Results for point defects in crystals that contain oxygen: maximum atomic spin moment and gap between filled and empty levels

Using PBE+D3 in VASP 6.6.1, we computed the maximum atomic spin moment and gap between filled and empty levels of 7 point defects in crystals that contain oxygen. The table summarizes these results. The crystal structures were relaxed beforehand with PBE.

| crystal | crystal structure | defect | max. spin moment of an atom (μB) | gap between filled and empty levels (eV) |
|---|---|---|---|---|
| AlGaO3 | R32 | 16.7% N | 0.516 | 0.370 |
| MgGeO3 | C2/m | Mg vacancy, cell of 29 atoms | 0.425 | 0.000 |
| Al2O3 | Pbcn | Al vacancy, cell of 39 atoms | 0.389 | 0.030 |
| La2O3 | P-3m1 | As-doped, cell of 30 atoms | 0.314 | 0.000 |
| NaNO3 | R32 | Si-doped, cell of 45 atoms | 0.193 | 0.000 |
| SiO2 | C2 | Al-doped, cell of 24 atoms | 0.160 | 0.000 |
| Si2GeO6 | C2 | Al-doped, cell of 36 atoms | 0.152 | 0.000 |

In most cases, the crystals with a larger maximum atomic spin moment also have a larger gap between filled and empty levels. The Mg vacancy in MgGeO3 and the Al vacancy in Al2O3 form an exception. The Mg vacancy in MgGeO3 leads in maximum atomic spin moment, with 0.425 μB against 0.389 μB. Its gap between filled and empty levels is smaller nonetheless, with 0.000 eV against 0.030 eV. The maximum atomic spin moment reaches its maximum of 0.516 μB for AlGaO3 with 16.7% N. Its minimum, 0.152 μB, belongs to Al-doped Si2GeO6.